Below, the Fermi velocity and lattice parameter a are listed for 15 crystals with the Heusler structure. These values were obtained from calculations with LDA in ABINIT 10.8.3. The mean atomic mass is not a result of the calculations but follows directly from the formula.

| crystal | mean atomic mass (u) | mean Fermi velocity (×10⁵ m/s) | a (Å) |
|---|---|---|---|
| LiCu2Si | 40.53 | 10.9 | 5.6064 |
| Al2NiRh | 53.89 | 5.1 | 5.8015 |
| Al2NiAg | 55.13 | 11.1 | 5.9698 |
| ZrAlNi2 | 58.90 | 3.4 | 5.9979 |
| LiPd2Si | 61.97 | 7.7 | 5.8190 |
| LiAg2Si | 62.69 | 11.4 | 6.1001 |
| ZrGaNi2 | 69.58 | 3.3 | 5.9733 |
| ScAlPd2 | 71.19 | 6.4 | 6.2406 |
| HfAlNi2 | 80.71 | 4.0 | 5.9368 |
| ZrNi2Sn | 81.83 | 3.9 | 6.1717 |
| ZrAlPd2 | 82.76 | 4.0 | 6.3316 |
| MgInAg2 | 88.72 | 14.5 | 6.5547 |
| LiIn2Pt | 107.92 | 10.9 | 6.4437 |
| TaNbMo2 | 116.44 | 8.3 | 6.3446 |
| HfInAu2 | 171.81 | 8.0 | 6.6171 |

A tendency can be seen for the lattice parameter a to be larger where the mean atomic mass is higher. This does not hold for HfAlNi2 and ZrAlNi2. The mean atomic mass of HfAlNi2 is higher (80.71 u against 58.90 u), but its lattice parameter a is smaller, at 5.9368 Å against 5.9979 Å. Likewise, LiPd2Si does not follow the tendency when set beside Al2NiAg. At 61.97 u, its mean atomic mass is higher than the 55.13 u of Al2NiAg, while its lattice parameter a (5.8190 Å) is smaller than that of Al2NiAg (5.9698 Å).